Density and volume per atom across crystals of space group Fm-3m

What follows is a table of 13 crystals of space group Fm-3m. The density and volume per atom in it were calculated at the PBE level with VASP 6.6.1. Keep in mind that the mean atomic mass comes from the formula, not from the calculations.

| crystal | density (g/cm³) | volume per atom (Å³) | mean atomic mass (u) |
|---|---|---|---|
| BaNbI6 | 3.44 | 59.9 | 123.95 |
| AgRhI6 | 4.52 | 44.6 | 121.52 |
| MgCl6 | 1.91 | 29.5 | 33.86 |
| La3F | 6.54 | 27.7 | 108.93 |
| In3Cd | 7.01 | 27.1 | 114.22 |
| Si2SnSe6 | 4.63 | 25.9 | 72.08 |
| CoSn3 | 7.83 | 22.0 | 103.77 |
| Zr6RuGe | 7.33 | 20.4 | 90.13 |
| Sc3As | 4.33 | 20.1 | 52.45 |
| Ba2SnF6 | 5.10 | 18.4 | 56.37 |
| CaHfH6 | 2.65 | 17.6 | 28.08 |
| Ni3O | 7.60 | 10.5 | 48.02 |
| B6C | 2.86 | 6.4 | 10.98 |

In this set, BaNbI6 has the largest volume per atom, 59.9 Å³, and B6C the smallest, 6.4 Å³. As a rough rule, crystals with a higher mean atomic mass here also tend to have a larger volume per atom, though not in every case. For Zr6RuGe and MgCl6, the mean atomic mass is 90.13 u and 33.86 u, and the volume per atom is 20.4 Å³ and 29.5 Å³. Here the crystal with the higher mean atomic mass has the smaller volume per atom, against the tendency. Keep in mind that volumes from PBE tend to be a little larger than measured ones, which makes the densities a little too low.